Below are volumes per atom for 8 crystals of space group P4/mbm that contain tin. The values come from MACE-MPA-0 calculations run in MACE. No calculation went into the mean atomic mass. It is taken from the formula.

```
crystal    mean atomic mass (u)  volume per atom (Å³)
Hf2Ni2Sn                  118.6                 16.87
SnPbO3                     74.8                 13.95
Sc2Ni2Sn                   65.2                 17.13
Sr2HfSnO6                  56.8                 13.78
SrSnO3                     50.9                 13.72
Sr2RuSnO6                  49.1                 13.14
Sr2ZrSnO6                  48.1                 14.03
Sr2TiSnO6                  43.8                 12.92
```

The table shows a tendency: a larger volume per atom goes mostly with a higher mean atomic mass. Sr2ZrSnO6 and Sr2HfSnO6 go against this. Sr2ZrSnO6 has the larger volume per atom (14.03 Å³ against 13.78 Å³), yet its mean atomic mass is lower: 48.1 u against 56.8 u. Averaged over the 5 crystals that contain strontium, the volume per atom comes to 13.52 Å³. Over the others it comes to 15.98 Å³.